I've put the volume per atom and heat capacity at 300 K of 9 crystals that contain boron into the table below. The figures come from LDA calculations run in VASP.

| crystal | volume per atom (Å³) | isobaric heat capacity at 300 K (J/(K·mol of atoms)) |
|---|---|---|
| B4AsN3 (P-43m) | 7.5 | 12.4 |
| BP (wurtzite) | 11.4 | 14.6 |
| B2AsN (P-4m2) | 9.3 | 14.7 |
| HfB2 (P6/mmm) | 9.6 | 15.9 |
| AlB2 (P6/mmm) | 8.3 | 16.0 |
| B4As3N (P-43m) | 11.2 | 16.0 |
| MgB2 (P6/mmm) | 9.2 | 16.2 |
| NbB2 (P6/mmm) | 9.0 | 16.4 |
| BAs (zinc blende) | 13.4 | 17.0 |

BAs has the highest heat capacity at 300 K in the table, at 17.0 J/(K·mol of atoms), and B4AsN3 the lowest, at 12.4 J/(K·mol of atoms). Comparing volume per atom with heat capacity at 300 K across these crystals, I find no recognisable pattern.